Surface energy, work function, mean nearest-neighbour distance and density of states near the Fermi level of films that contain silicon

Consider the 10 films that contain silicon in the table below, whose surface energy, work function, mean nearest-neighbour distance and density of states near the Fermi level have been obtained from PBEsol calculations run in VASP.

```
crystal         crystal structure    film  surface energy (J/m²)  work function (eV)  mean nearest-neighbour distance (Å)  DOS within 0.2 eV of the Fermi level (states/eV per atom)
CoNi2Si6(110)                Immm   6.2 Å                    1.4               4.942                               2.2739                                                        0.2
PdPtSi(100)                 I-4m2  10.1 Å                    1.5               5.141                               2.4143                                                        0.3
CoIrSi4(11-20)               R-3m   7.7 Å                    1.7               4.950                               2.2993                                                        0.5
W3Si5Ge(010)                   Cm   9.1 Å                    2.4               4.461                               2.5278                                                        0.5
CaMgSi(11-20)               P-6m2   9.1 Å                    1.0               3.836                               2.7848                                                        0.6
AlMoSi(0001)               P3_212  11.0 Å                    2.3               4.164                               2.5524                                                        0.6
Re2Si(101)                 I4/mmm  11.1 Å                    3.6               4.455                               2.5109                                                        0.7
TiSi2(100)                   Fddd   6.0 Å                    2.4               4.017                               2.4716                                                        0.7
CoNiSi(100)                  Pnma   9.8 Å                    2.6               4.440                               2.2769                                                        0.9
CsFe2SiAs(100)               I4mm   3.7 Å                    1.0               4.045                               2.5214                                                        1.1
```

If we order the crystals by work function, the density of states near the Fermi level mostly decreases along the list, so a larger work function tends to come with a lower density of states near the Fermi level. A case that runs against it is CoNiSi(100), whose work function of 4.440 eV exceeds the 3.836 eV of CaMgSi(11-20), while its density of states near the Fermi level of 0.9 states/eV per atom is higher than the value for CaMgSi(11-20), 0.6 states/eV per atom. Likewise, Re2Si(101) has a larger work function than AlMoSi(0001) (4.455 eV versus 4.164 eV), but its density of states near the Fermi level is higher, with 0.7 states/eV per atom for Re2Si(101) compared with 0.6 states/eV per atom for AlMoSi(0001).